# Calculated outward shift of the neighbours and maximum gap near the Fermi level for point defects in crystals that contain zirconium

The table below lists the outward shift of the neighbours and maximum gap near the Fermi level of 10 point defects in crystals that contain zirconium, all calculated with r2SCAN in VASP 6.6.1.

```
crystal,crystal structure,defect,mean outward shift of neighbours (Å),max. gap near the Fermi level (eV)
Zr3SiO8,P-43m,"Zr vacancy, cell of 47 atoms",-0.015,3.056
Sr2ZrTiO6,I4/m,"Sr vacancy, cell of 29 atoms",0.069,2.960
Ba2ZrTiO6,Fm-3m,"Ti-on-Zr antisite, cell of 40 atoms",-0.075,2.853
ZrHf2TiO8,Cmmm,"Ti-on-Hf antisite, cell of 24 atoms",-0.072,2.737
Zr3TiO8,Immm,"O vacancy (site 2 of 3), cell of 35 atoms",0.091,2.083
ZrVF6,Fm-3m,"V vacancy, cell of 31 atoms",0.099,1.787
ZrSi3GeSnN8,R3m,"N vacancy (next to 1 Ge, 2 Si and 1 Zr), cell of 27 atoms",0.002,1.015
Zr2HfS6,P-3m1,"S vacancy (next to 3 Hf, 3 S and 1 Zr), cell of 35 atoms",-0.178,0.997
ZrSeS,Imma,"Se vacancy, cell of 23 atoms",0.319,0.922
Zr2Sn2Se3S5,Cm,"Se-on-Sn antisite (next to 4 S and 2 Se), cell of 24 atoms",-0.054,0.337
```

Reading down the outward shift of the neighbours column, the Se vacancy in ZrSeS has the largest value at 0.319 Å, and the S vacancy in Zr2HfS6 has the smallest at -0.178 Å. There is no obvious tendency linking outward shift of the neighbours and maximum gap near the Fermi level among these crystals.